# Calculated maximum shift of a host atom and defect formation energy for point defects in crystals that contain indium

This entry recorded the maximum shift of a host atom and defect formation energy of 8 point defects in crystals that contain indium. All values were calculated at the PBE level with the unnamed code.

```
crystal     crystal structure                                             defect  max. shift of a host atom (Å)  defect formation energy (eV)
In2TeSe                P4/mmm                  Se interstitial, cell of 33 atoms                            0.6                         0.645
La6MgIn                    Cm                  La interstitial, cell of 25 atoms                            2.6                         1.330
GaIn4As5                 Imm2  As-on-In antisite (site 2 of 2), cell of 30 atoms                            0.0                         1.535
LiIn2CuSe4                I-4  Cu-on-In antisite (site 2 of 2), cell of 32 atoms                            0.2                         1.763
InPt5Pb                P4/mmm                       Pb vacancy, cell of 27 atoms                            0.1                         3.282
In5BN6                     Cm                  In interstitial, cell of 37 atoms                            2.2                         3.662
Zn2Al3InO8                 Cm          O vacancy (site 2 of 8), cell of 27 atoms                            0.6                         4.746
Sc5InN6                  P2/m  In-on-Sc antisite (site 2 of 3), cell of 24 atoms                            0.1                         4.805
```

The highest defect formation energy was calculated for the In-on-Sc antisite in Sc5InN6, at 4.805 eV, and the lowest defect formation energy for the Se interstitial in In2TeSe, at 0.645 eV. In these data, the defect formation energy did not follow the maximum shift of a host atom in any recognisable way.